Below you will find 10 tellurium vacancies. Their maximum shift of a host atom and outward shift of the neighbours were calculated with Stillinger-Weber, and LAMMPS was the program used.

```
crystal     crystal structure                                                                 defect  max. shift of a host atom (Å)  mean outward shift of neighbours (Å)
Zn3Te2S                  P3m1                             Te vacancy (site 2 of 4), cell of 35 atoms                           0.13                                 -0.08
Zn2TeSe                   R3m                                           Te vacancy, cell of 27 atoms                           0.14                                 -0.09
CdHgTeSe                 P3m1                                           Te vacancy, cell of 35 atoms                           0.15                                 -0.09
Cd3TeSeS                 P3m1                                           Te vacancy, cell of 23 atoms                           0.15                                 -0.10
Zn2TeS                   P3m1                             Te vacancy (site 3 of 3), cell of 35 atoms                           0.16                                 -0.11
Zn6Te3SeS2               P3m1                             Te vacancy (site 3 of 3), cell of 35 atoms                           0.17                                 -0.11
Cd5Te2SeS2                R3m                             Te vacancy (site 1 of 2), cell of 29 atoms                           0.17                                 -0.12
Cd2TeSe                  C222  Te vacancy, −3.6% biaxial strain in the (110) plane, cell of 31 atoms                           0.15                                 -0.14
Cd4Te3Se                  R3m    Te vacancy, −3% biaxial strain in the (111) plane, cell of 31 atoms                           0.21                                 -0.15
ZnHg2Te3                   Cm                             Te vacancy (site 4 of 6), cell of 23 atoms                           2.59                                 -0.58
```

One trend stands out: when the outward shift of the neighbours is larger, the maximum shift of a host atom is in most cases smaller. Looking closely, the Te vacancy in Zn6Te3SeS2 and the Te vacancy in Cd2TeSe do not fit the pattern. The outward shift of the neighbours is -0.11 Å for the Te vacancy in Zn6Te3SeS2 and -0.14 Å for the Te vacancy in Cd2TeSe, while the maximum shift of a host atom is 0.17 Å for the Te vacancy in Zn6Te3SeS2 and 0.15 Å for the Te vacancy in Cd2TeSe, so the maximum shift of a host atom of the Te vacancy in Zn6Te3SeS2 is larger. The 7 crystals that contain selenium have a mean outward shift of the neighbours of -0.11 Å. For the others, the mean is -0.26 Å. Looking down the column, the Te vacancy in Zn3Te2S has the largest outward shift of the neighbours in the table (-0.08 Å), while the Te vacancy in ZnHg2Te3 has the smallest (-0.58 Å).